**Calculated outward shift of the neighbours and gap between filled and empty levels of point defects in crystals that contain sulfur**

The table lists the outward shift of the neighbours and gap between filled and empty levels of 14 point defects in crystals that contain sulfur, calculated with PBEsol in VASP 6.6.1.

```
crystal     crystal structure                                                                                    defect  mean outward shift of neighbours (Å)  gap between filled and empty levels (eV)
Ag3AsS3                   R3c                                                               S vacancy, cell of 27 atoms                                 -0.48                                      0.78
Cd5Te2SeS2                R3m                                                Te vacancy (site 1 of 2), cell of 29 atoms                                 -0.41                                      0.24
MgZn2CdS4                P3m1                                Mg-on-S antisite (next to 1 Mg and 3 Zn), cell of 32 atoms                                 -0.22                                      0.00
Mg3HgSeS3                  Pm                                                              Se vacancy, cell of 31 atoms                                 -0.15                                      1.84
Mg3CdS4                   R3m                     Cd vacancy, −1.5% biaxial strain in the (111) plane, cell of 31 atoms                                 -0.08                                      0.00
Rb4MoS4                 P-43m                                                              Rb vacancy, cell of 35 atoms                                 -0.07                                      0.00
ZnGaPS                    R3m                                                         P-on-S antisite, cell of 28 atoms                                 -0.06                                      0.00
ZrHfS4                      –                                                Hf-on-Zr antisite, sheet, cell of 36 atoms                                 -0.02                                      1.03
NbCu3S4                 P-43m                                                               S vacancy, cell of 31 atoms                                  0.00                                      1.15
NbCu3Se2S2               Cmm2                                                Cu vacancy (site 2 of 2), cell of 31 atoms                                  0.02                                      0.00
Li3BS3                   Pnma                                                Li vacancy (site 2 of 2), cell of 27 atoms                                  0.02                                      0.00
Cd4TeSe2S                  Pm  Te-on-Se antisite (site 2 of 2), −1% biaxial strain in the (001) plane, cell of 32 atoms                                  0.13                                      0.21
Hg4SeS3                 P-43m                                                       Hg-on-Se antisite, cell of 32 atoms                                  0.22                                      0.00
Sc2CS                     R3m                                               Sc vacancy (13-fold site), cell of 27 atoms                                  0.49                                      0.05
```

The table shows no clear relation between the gap between filled and empty levels and the outward shift of the neighbours. The largest outward shift of the neighbours in the table belongs to the Sc vacancy in Sc2CS, at 0.49 Å, and the smallest to the S vacancy in Ag3AsS3, at -0.48 Å.